### Calculated formation energy, maximum zone-centre phonon frequency without LO shift and minimum optical phonon frequency of crystals of space group I4_1/a

This table covers 10 crystals of space group I4_1/a. For each crystal it gives the formation energy, maximum zone-centre phonon frequency without LO shift and minimum optical phonon frequency. The values come from calculations with MACE-MPA-0, run in MACE.

```
crystal  formation energy (eV/atom)  max. phonon at Γ, no LO shift (cm⁻¹)  min. optical phonon at Γ (cm⁻¹)
ScTaO4                        -3.29                                   780                              -41
LuNbO4                        -3.29                                   774                              102
ScNbO4                        -3.13                                   758                               52
NbAlO4                        -2.84                                   747                              157
LuSbO4                        -2.55                                   700                               50
CeAsO4                        -2.43                                   693                               98
HfNbO4                        -3.05                                   628                               34
ZnAu2O4                       -0.53                                   570                              -26
LaNbS4                        -1.33                                   376                               59
In4Au                         -0.12                                   120                               37
```

The table shows a tendency. The formation energy mostly falls as the maximum zone-centre phonon frequency without LO shift grows. LuSbO4 and HfNbO4 go against this tendency. The maximum zone-centre phonon frequency without LO shift of LuSbO4 is higher, at 700 cm⁻¹ against 628 cm⁻¹. Yet its formation energy is higher, at -2.55 eV/atom against -3.05 eV/atom. A negative number in the phonon table does not describe a real vibration. It stands for an imaginary frequency. An imaginary frequency indicates that this form of the structure is not stable.